## Crystals that contain phosphorus: volume per atom, band gap and density

Calculations with AM05, run in SIESTA 5.4.2, supplied the volume per atom, band gap and density of the 6 crystals that contain phosphorus collected in the table below. The mean atomic mass listed in the table is not a result of the calculations. It follows directly from the chemical formula.

\begin{tabular}{lrrrr}
\hline
crystal & volume per atom (Å³) & band gap (eV) & mean atomic mass (u) & density (g/cm³) \\
\hline
NiPO3 (R3m) & 11.4 & 0.0 & 28 & 4.0 \\
MgGeP2 (P3m1) & 23.1 & 0.0 & 40 & 2.9 \\
Al4As3P (Pmm2) & 22.5 & 1.3 & 45 & 3.4 \\
AlGa3Sb3P (Cm) & 26.9 & 0.0 & 79 & 4.9 \\
In4As3P (P-43m) & 28.0 & 0.0 & 89 & 5.3 \\
SnPbBiP (R3m) & 33.7 & 0.0 & 141 & 7.0 \\
\hline
\end{tabular}

At one end of the range stands SnPbBiP, whose volume per atom of 33.7 Å³ is the largest here. At the other end is NiPO3, with 11.4 Å³. Broadly speaking, a larger volume per atom goes hand in hand with a higher mean atomic mass in this table. The trend does not always hold. MgGeP2 has a larger volume per atom than Al4As3P (23.1 Å³ against 22.5 Å³), yet its mean atomic mass is lower: 40 u compared with 45 u.

Band gaps from AM05 generally fall below the measured gaps.